The table gives calculated values of the minimum direct gap and estimated Vickers hardness for 10 crystals that contain arsenic. The calculations were done in CP2K with LDA. The mean atomic mass does not come from the calculations, since it is fixed by the chemical formula.

| crystal | minimum direct gap (eV) | mean atomic mass (u) | estimated Vickers hardness (GPa) |
|---|---|---|---|
| B4AsN3 (P-43m) | 0.784 | 20.0 | 38.4 |
| B4SbAsP2 (Pmm2) | 0.858 | 37.7 | 20.4 |
| Al4AsP3 (Amm2) | 1.350 | 34.5 | 7.2 |
| Al3AsP2 (Imm2) | 1.509 | 36.3 | 7.1 |
| Al2AsP (Pmn2_1) | 1.332 | 40.0 | 6.9 |
| Al4As3P (Amm2) | 1.407 | 45.5 | 6.7 |
| Al2Ga2SbAs3 (Pm) | 0.685 | 67.5 | 6.2 |
| Al4SbAs3 (Cm) | 1.198 | 56.8 | 6.0 |
| Al3GaSb2As2 (Cmm2) | 0.561 | 68.0 | 5.6 |
| In3AsP2 (Imm2) | 0.165 | 80.2 | 4.8 |

The estimated Vickers hardness and the mean atomic mass tend to move in opposite directions, so a higher estimated Vickers hardness usually comes with a lower mean atomic mass. B4SbAsP2 and Al4AsP3 go against this tendency. B4SbAsP2 has the higher estimated Vickers hardness of the two (20.4 GPa against 7.2 GPa), but its mean atomic mass (37.7 u) is higher than that of Al4AsP3 (34.5 u). For the crystals that contain aluminium, 7 in total, the mean estimated Vickers hardness is 6.5 GPa. For the rest it is 21.2 GPa. Among these crystals, the estimated Vickers hardness is highest for B4AsN3 (38.4 GPa) and lowest for In3AsP2 (4.8 GPa).